**Crystals of space group Pmm2 compared by volume per atom, shear modulus and minimum optical phonon frequency**

For 14 crystals of space group Pmm2 we tabulate the volume per atom, shear modulus and minimum optical phonon frequency. These are computed results, obtained with PET-OMat-S using UPET 0.3.1.

```
crystal      volume per atom (Å³)  shear modulus (GPa)  min. optical phonon at Γ (cm⁻¹)
TiGa3In2Sb6                32.548                   15                            29.81
Cd3HgSe2S2                 28.193                   16                            28.32
Sr2Au2SiGe                 25.255                   25                            59.32
Na4Cr4As3P                 19.376                   28                            92.33
Cr2TlBiO6                  13.585                   36                            53.79
Al5NiCu2                   13.971                   37                            69.19
TaNiSi2                    14.122                   49                            45.39
Ti5Ta3Si8                  15.319                   52                            47.33
ErZrHf2                    24.159                   56                            76.45
Fe2CoCu3Pt2                12.863                   64                            93.25
Nb3AlPtMo3                 16.568                   77                           103.68
MnCo2Ni4Pd                 11.616                   80                           128.70
MnCoNi4Pt2                 12.442                   88                            95.49
Co3Ni2Ru3                  11.769                  121                            74.51
```

The shear modulus and the volume per atom tend to move in opposite directions: a higher shear modulus mostly goes with a smaller volume per atom. One case running against this is ErZrHf2, whose shear modulus (56 GPa) exceeds that of Cr2TlBiO6 (36 GPa) while its volume per atom (24.159 Å³) is larger than that of Cr2TlBiO6 (13.585 Å³).